We ran MACE-MPA-0 calculations in MACE on 7 crystals of space group R3m that contain molybdenum, and what you see in the table are the resulting longitudinal speed of sound and mean nearest-neighbour distance.

| crystal | longitudinal speed of sound (km/s) | mean nearest-neighbour distance (Å) |
|---|---|---|
| YTaW3Mo | 4.646 | 2.840 |
| ZrMoSiN | 4.645 | 2.289 |
| HfTa2MoC4 | 6.955 | 2.229 |
| HfMoCN | 5.906 | 2.211 |
| YTaWMo3 | 4.785 | 2.833 |
| Zr2Ti2MoC5 | 8.684 | 2.226 |
| Ta2Co9Mo | 5.745 | 2.494 |

If you sort by mean nearest-neighbour distance, the longitudinal speed of sound mostly goes down, so a larger mean nearest-neighbour distance tends to come with a lower longitudinal speed of sound. If you compare YTaWMo3 with ZrMoSiN, it goes against the trend. YTaWMo3 has the larger mean nearest-neighbour distance (2.833 Å against 2.289 Å), and still its longitudinal speed of sound (4.785 km/s) is higher than that of ZrMoSiN (4.645 km/s).